Comparing point defects in crystals that contain nitrogen by defect formation energy and density of states near the Fermi level

For 12 point defects in crystals that contain nitrogen, we calculated the defect formation energy and density of states near the Fermi level with PBEsol, using GPAW 26.7.0, and gathered the results in the table.

\begin{tabular}{lrrrr}
\hline
crystal & crystal structure & defect & defect formation energy (eV) & DOS within 0.4 eV of the Fermi level (states/eV per atom) \\
\hline
ZrTiN2 & R-3m & Ti vacancy, cell of 27 atoms & 3.5 & 0.283 \\
Ti2VCN2 & P3m1 & N vacancy (next to 6 Ti), cell of 23 atoms & 2.8 & 0.475 \\
ZrTi2N3 & I4/mmm & H interstitial, cell of 31 atoms & 1.8 & 0.385 \\
HfTiMo2N2 & Pm & Mo-on-Hf antisite, cell of 24 atoms & 1.5 & 0.519 \\
HfTiNbN3 & I4mm & Nb-on-Ti antisite, cell of 30 atoms & 1.3 & 0.353 \\
Na2BrN & P-6m2 & He interstitial, cell of 33 atoms & 0.3 & 0.310 \\
TaNb3N4 & C2 & Nb-on-Ta antisite, cell of 32 atoms & 0.0 & 0.114 \\
TaNb2N3 & P-6m2 & Nb-on-Ta antisite, cell of 24 atoms & -0.1 & 0.114 \\
V4C3N & Pm-3m & C vacancy, cell of 31 atoms & -0.4 & 0.613 \\
WMoN2 & Imm2 & Mo vacancy (site 2 of 2), cell of 23 atoms & -0.6 & 0.436 \\
Nb4CN2 & I-4m2 & N interstitial, cell of 36 atoms & -1.8 & 0.415 \\
B2AsN & Pm & N-on-As antisite (site 1 of 3), cell of 24 atoms & -2.3 & 0.165 \\
\hline
\end{tabular}

Of all the crystals here, the Ti vacancy in ZrTiN2 has the highest defect formation energy (3.5 eV) and the N-on-As antisite in B2AsN the lowest (-2.3 eV). There is no clear trend linking density of states near the Fermi level and defect formation energy among these crystals. Split the table in two. The 5 crystals that contain titanium average 2.2 eV in defect formation energy, the others -0.7 eV. Defect energies here describe neutral defects, where atoms are exchanged with the pure elements.